Calculations were carried out with UPET at the PET-OMAD-S+D3(BJ) level for 10 point defects in crystals that contain arsenic. The change in volume per atom and distance to the site's neighbours obtained are listed below.

| crystal | crystal structure | defect | change in volume (%) | mean distance to neighbours (Å) |
|---|---|---|---|---|
| Al2Ga3SbAs4 | R3m | C-doped, cell of 30 atoms | -4.094 | 2.018 |
| In2AsP | P-4m2 | C-doped, cell of 24 atoms | -3.415 | 2.209 |
| AlIn5As2N4 | Cm | Si-doped, cell of 36 atoms | -2.779 | 1.845 |
| GaIn3AsP3 | Cm | Zn-doped, cell of 32 atoms | -1.604 | 2.356 |
| GaAs | zinc blende | 12.5% Si | -0.201 | 2.357 |
| Al4InAs2P3 | Imm2 | Ge-doped, cell of 30 atoms | -0.131 | 2.352 |
| Ga5InSb4As2 | P3m1 | S-doped, cell of 36 atoms | 0.000 | 2.518 |
| Al7GaAs4P4 | Pmm2 | 12.5% Ge | 0.481 | 2.398 |
| GaBAs2 | R3m | Cd-doped, cell of 28 atoms | 0.835 | 2.474 |
| In5Sb2As3 | R3m | 20% Pb | 3.713 | 2.718 |

Among the crystals listed, the change in volume per atom is largest for In5Sb2As3 with 20% Pb, at 3.713 %, and smallest for C-doped Al2Ga3SbAs4, at -4.094 %. Where the distance to the site's neighbours is larger, the change in volume per atom is mostly larger too. Not every pair fits. For C-doped Al2Ga3SbAs4 the distance to the site's neighbours is 2.018 Å and the change in volume per atom is -4.094 %. For Si-doped AlIn5As2N4 they are 1.845 Å and -2.779 %. The change in volume per atom of C-doped Al2Ga3SbAs4 is smaller, although its distance to the site's neighbours is larger.